Calculated density of states near the Fermi level, lattice parameter a and density of crystals of space group P6/mmm that contain thallium

The table gives the density of states near the Fermi level, lattice parameter a and density calculated for 6 crystals of space group P6/mmm that contain thallium. The calculations were performed with VASP at the r2SCAN level. The mean atomic mass is included for reference and is derived from the chemical formula rather than from the calculations.

| crystal | DOS within 0.2 eV of the Fermi level (states/eV per atom) | mean atomic mass (u) | a (Å) | density (g/cm³) |
|---|---|---|---|---|
| TlPb2 | 0.486 | 206 | 5.6425 | 11.01 |
| BaTl2 | 0.742 | 182 | 5.3167 | 8.63 |
| TlBi2 | 0.471 | 207 | 5.7084 | 10.70 |
| In2Tl | 0.479 | 145 | 5.3819 | 8.56 |
| TlAs2 | 0.430 | 118 | 5.0466 | 8.49 |
| TlSb2 | 0.485 | 149 | 5.5565 | 8.54 |

- The largest lattice parameter a in the table is found for TlBi2 (5.7084 Å), and the smallest for TlAs2 (5.0466 Å).
- A higher mean atomic mass is generally accompanied by a larger lattice parameter a, although the trend is not strict.
- A deviation is observed for BaTl2 compared with In2Tl. Its mean atomic mass is higher (182 u against 145 u), but its lattice parameter a (5.3167 Å) is smaller than that of In2Tl (5.3819 Å).
- Down the group, the lattice parameter a increases monotonically: TlAs2 5.0466 Å, TlSb2 5.5565 Å, TlBi2 5.7084 Å.